Defect formation energy and maximum shift of a host atom: calculated values for oxygen interstitials in crystals that contain oxygen

This table gives calculated values of the defect formation energy and maximum shift of a host atom for 11 oxygen interstitials in crystals that contain oxygen, obtained with MACE-MPA-0 in MACE.

\begin{tabular}{lrrrr}
\hline
crystal & crystal structure & defect & defect formation energy (eV) & max. shift of a host atom (Å) \\
\hline
K2TaNbO6 & P4/mmm & O interstitial, cell of 31 atoms & 4.0 & 0.335 \\
HfSiO4 & Cmmm & O interstitial, cell of 25 atoms & 3.0 & 0.275 \\
Zr2SiGeO8 & I-4 & O interstitial, cell of 25 atoms & 2.2 & 0.928 \\
SnO2 & P4\_2/mnm & O interstitial, +3\% biaxial strain in the (001) plane, cell of 25 atoms & 2.2 & 0.732 \\
Mg2TiGeO6 & R3 & O interstitial, cell of 41 atoms & 1.9 & 0.679 \\
CdO & rock salt & O interstitial, cell of 33 atoms & 1.2 & 0.709 \\
SrAl4O7 & C2/c & O interstitial, cell of 25 atoms & 0.9 & 0.911 \\
ZrHfTi2O8 & Pmm2 & O interstitial, cell of 49 atoms & 0.6 & 0.764 \\
CsYO2 & P6\_3/mmc & O interstitial, cell of 33 atoms & 0.4 & 0.954 \\
InAu7O4 & C2/m & O interstitial, cell of 37 atoms & -1.7 & 1.890 \\
BaSrNb2O6 & Fm-3m & O interstitial, cell of 31 atoms & -1.9 & 1.084 \\
\hline
\end{tabular}

With some exceptions, the crystals with larger maximum shifts of a host atom are those with lower defect formation energies. The tendency does not hold for the O interstitial in Zr2SiGeO8 and the O interstitial in CdO. The maximum shift of a host atom of the O interstitial in Zr2SiGeO8, 0.928 Å, is larger than that of the O interstitial in CdO, 0.709 Å, but its defect formation energy, 2.2 eV, is higher than the 1.2 eV of the O interstitial in CdO. The defect formation energy is highest for the O interstitial in K2TaNbO6 (4.0 eV) and lowest for the O interstitial in BaSrNb2O6 (-1.9 eV). All defects considered are neutral. Their energies are given for atoms exchanged with the pure elements.